## Results for crystals of two elements: densities of states near the Fermi level

This table holds calculated densities of states near the Fermi level for 19 crystals of two elements. The calculations were done in VASP at the PBEsol+SOC level. All structures come from a preceding relaxation carried out with r2SCAN. The mean atomic mass column needs no calculation, since it follows from the formula alone.

| crystal | mean atomic mass (u) | DOS within 0.2 eV of the Fermi level (states/eV per atom) |
|---|---|---|
| VO2 (rutile) | 27.65 | 0.51 |
| VO2 (P4_2/mnm) | 27.65 | 0.52 |
| Fe2O3 (R-3c) | 31.94 | 1.27 |
| TiS (NiAs type) | 39.96 | 0.64 |
| Fe2S3 (R-3c) | 41.57 | 0.65 |
| MoP2 (Cmc2_1) | 52.63 | 0.17 |
| MoP2 (C2/m) | 52.63 | 0.24 |
| TaAl5 (R32) | 52.64 | 0.22 |
| V3Co (Pm-3n) | 52.94 | 0.80 |
| MoS2 (rutile) | 53.36 | 0.63 |
| Ti2Zn (P6_3/mmc) | 53.70 | 1.74 |
| TiNi3 (Cu3Au type) | 55.99 | 0.51 |
| Co7Ni2 (P-31m) | 58.88 | 1.07 |
| Zr3C2 (R-3m) | 59.54 | 0.43 |
| TiGe2 (P6_222) | 64.38 | 0.46 |
| TaS (NiAs type) | 106.50 | 0.61 |
| TaPt5 (C2/m) | 192.73 | 0.65 |
| Au7W (Fm-3m) | 195.33 | 1.00 |
| TlBi2 (P6/mmm) | 207.45 | 0.48 |

Knowing the density of states near the Fermi level of a crystal in this table tells little about its mean atomic mass. The 3 crystals that contain molybdenum have a mean density of states near the Fermi level of 0.35 states/eV per atom. For the others, the mean is 0.72 states/eV per atom. No crystal in the table exceeds the density of states near the Fermi level of Ti2Zn, which is 1.74 states/eV per atom, and none falls below that of MoP2 (Cmc2_1), which is 0.17 states/eV per atom.